In what follows, 16 crystals of three elements are compared by their transverse speed of sound, density and elastic constant C12, all calculated with SevenNet-0 in SevenNet 0.13.0.

| crystal | structure | transverse speed of sound (km/s) | density (g/cm³) | C12 (GPa) |
|---|---|---|---|---|
| HfVIr6 | Fm-3m | 2.0 | 19.22 | 258.1 |
| Ta2NbN3 | P-6 | 2.6 | 11.80 | 251.3 |
| AlRu2Mo | P4/mmm | 2.0 | 9.45 | 244.1 |
| Nb6CN2 | P-31m | 2.9 | 7.86 | 214.2 |
| Hf2TiC3 | I4/mmm | 3.8 | 10.27 | 213.4 |
| AlCuIr | P3m1 | 2.0 | 11.62 | 179.5 |
| VAl2Mo5 | P-4m2 | 3.1 | 7.99 | 149.7 |
| TiSiO4 | F-43m | 3.6 | 1.85 | 106.9 |
| Fe2Co5Cu3 | P3m1 | 2.1 | 8.80 | 99.5 |
| Eu2SeO | R-3m | 1.7 | 7.42 | 63.8 |
| NaScF4 | R-3m | 3.0 | 3.14 | 60.4 |
| Mg3CdN | Pm-3m | 2.4 | 3.85 | 52.7 |
| Cu2PF | P-4m2 | 1.7 | 5.51 | 50.5 |
| Al2GeSe | I-42d | 2.2 | 3.59 | 46.0 |
| ZnCd3Se4 | P-43m | 1.6 | 5.27 | 40.8 |
| NaMg4Sc | F-43m | 2.8 | 1.79 | 26.8 |

No clear connection between the transverse speed of sound and the elastic constant C12 appears in these data. For the 3 crystals that contain selenium, the transverse speed of sound averages 1.8 km/s, whereas the other crystals average 2.6 km/s.